**Maximum gap near the Fermi level, distance to the site's neighbours and change in volume per atom of point defects in crystals that contain tungsten**

The table lists the maximum gap near the Fermi level, distance to the site's neighbours and change in volume per atom of 6 point defects in crystals that contain tungsten, calculated with PBEsol in the unnamed plane-wave code.

| crystal | crystal structure | defect | max. gap near the Fermi level (eV) | mean distance to neighbours (Å) | change in volume (%) |
|---|---|---|---|---|---|
| BaWO4 | I4_1/a | 12.5% Se | 3.05 | 2.33 | 15.4 |
| MgWO4 | P2/c | S-doped, cell of 24 atoms | 2.28 | 2.17 | 8.4 |
| ZnWO4 | P2/c | 12.5% N | 1.67 | 2.03 | 1.0 |
| WO3 | P6/mmm | 3.7% Si | 1.23 | 1.65 | 2.3 |
| WPbO4 | I4_1/a | P-doped, cell of 24 atoms | 1.15 | 2.29 | 4.6 |
| GaCuW2O8 | P2 | 3.12% N | 0.76 | 1.91 | 0.1 |

In this set, the change in volume per atom is largest for BaWO4 with 12.5% Se (15.4 %) and smallest for GaCuW2O8 with 3.12% N (0.1 %). Looking across the table, maximum gap near the Fermi level and change in volume per atom mostly move together, a larger maximum gap near the Fermi level usually meaning a larger change in volume per atom. Compare ZnWO4 with 12.5% N and P-doped WPbO4: ZnWO4 with 12.5% N has the larger maximum gap near the Fermi level, 1.67 eV against 1.15 eV, yet its change in volume per atom of 1.0 % is smaller than the 4.6 % found for P-doped WPbO4.